### Calculated lattice parameters a of crystals of space group Fd-3m

For 10 crystals of space group Fd-3m, the lattice parameters a were calculated with EAM using LAMMPS. The results are given below. The mean atomic mass is derived from the formula of each crystal and is not a calculated quantity.

\begin{tabular}{lrr}
\hline
crystal & a (Å) & mean atomic mass (u) \\
\hline
PdPt & 7.78 & 150.8 \\
WMo & 6.33 & 139.9 \\
Pd & 7.20 & 106.4 \\
Nb & 7.74 & 92.9 \\
NiPd & 7.50 & 82.6 \\
Cu & 6.73 & 63.5 \\
Co & 6.57 & 58.9 \\
FeNi & 6.96 & 57.3 \\
AlCu & 7.73 & 45.3 \\
MgAl & 8.51 & 25.6 \\
\hline
\end{tabular}

Of the crystals listed, MgAl has the largest lattice parameter a (8.51 Å) and WMo the smallest lattice parameter a (6.33 Å). In these data, the lattice parameter a gives no clear indication of the mean atomic mass. The lattice parameter a of PdPt (7.78 Å) is close to that of AlCu (7.73 Å), whereas the mean atomic mass differs markedly, at 150.8 u and 45.3 u.